In the table below, 11 crystals that contain silicon are listed together with their density and volume per atom, which were calculated with r2SCAN using the unnamed code. The mean atomic mass is determined by the formula alone and does not come from the calculations.

\begin{tabular}{lrrr}
\hline
crystal & density (g/cm³) & volume per atom (Å³) & mean atomic mass (u) \\
\hline
TaVMo8Si3Ge3 (C2) & 9.256 & 14.6 & 81.35 \\
WSiO4 (I4\_1md) & 8.120 & 9.4 & 45.99 \\
CoIr2Si6 (Immm) & 7.925 & 14.2 & 67.99 \\
Nb4AlSiN2 (P-6m2) & 6.896 & 13.7 & 56.84 \\
HfSi5N8 (R-3m) & 5.578 & 9.2 & 30.78 \\
Zn2SiGeSb4 (I-4) & 5.334 & 28.0 & 89.81 \\
Si3SnO8 (Pmm2) & 5.173 & 8.9 & 27.58 \\
SiGe2Sn (Pmm2) & 4.859 & 25.0 & 73.01 \\
Si3Ge5Sn2 (I-4m2) & 4.729 & 24.0 & 68.48 \\
NbSi3C4 (P3m1) & 4.118 & 11.4 & 28.15 \\
MgSi (P-1) & 2.317 & 18.8 & 26.20 \\
\hline
\end{tabular}

- The smallest volume per atom is obtained for Si3SnO8, with 8.9 Å³, and the largest for Zn2SiGeSb4, with 28.0 Å³.
- As a rule, the crystals with the higher mean atomic mass are also those with the larger volume per atom.
- An exception is found in WSiO4 and MgSi: WSiO4 has the higher mean atomic mass of the two (45.99 u against 26.20 u), yet its volume per atom is smaller than that of MgSi (9.4 Å³ against 18.8 Å³).
- TaVMo8Si3Ge3 and Si3Ge5Sn2 constitute a further counterexample. The higher mean atomic mass is obtained for TaVMo8Si3Ge3, at 81.35 u compared with 68.48 u for Si3Ge5Sn2. Nevertheless, the volume per atom of TaVMo8Si3Ge3 (14.6 Å³) is smaller than the 24.0 Å³ calculated for Si3Ge5Sn2.
- A similar mean atomic mass does not imply a similar volume per atom: CoIr2Si6 and Si3Ge5Sn2, at 67.99 u and 68.48 u, have a volume per atom of 14.2 Å³ and 24.0 Å³ respectively.
- Averaged over the 4 crystals that contain germanium, the volume per atom is 22.9 Å³, and averaged over the others, 12.2 Å³.

Calculations of this kind do not show whether all of these crystals can be made, and some of them exist only on paper.